**Computed minimum direct gaps for crystals with the zinc-blende structure**

The table below collects the minimum direct gaps for 16 crystals with the zinc-blende structure, computed with revPBE in FLEUR MaX-R8.1. One thing to keep in mind is that the structures were relaxed beforehand with a different method, PBEsol. As for the mean atomic mass, that's read straight off the formula rather than computed.

```
crystal  mean atomic mass (u)  minimum direct gap (eV)
AlP                      29.0                      3.4
GaP                      50.3                      2.0
ZnS                      48.7                      2.3
BeS                      20.5                      5.7
BAs                      42.9                      3.3
BP                       20.9                      3.4
GaAs                     72.3                      0.6
ZnSe                     72.2                      1.5
CdS                      72.2                      1.3
MgS                      28.2                      3.7
ZnTe                     96.5                      1.4
ZnO                      40.7                      0.8
AlAs                     51.0                      2.1
CdTe                    120.0                      0.9
SiGe                     50.4                      1.7
MgO                      20.2                      3.7
```

Of all the crystals here, BeS gives the largest minimum direct gap, 5.7 eV, and GaAs the smallest minimum direct gap, 0.6 eV. There's a trend here: go to a higher mean atomic mass and the minimum direct gap tends to be smaller.

Not every pair fits. With 51.0 u, AlAs has a higher mean atomic mass than ZnO (40.7 u), and still its minimum direct gap of 2.1 eV is larger than that of ZnO, 0.8 eV. In mean atomic mass, BeS and BP are almost level, 20.5 u against 20.9 u. In minimum direct gap they are clearly apart, 5.7 eV against 3.4 eV.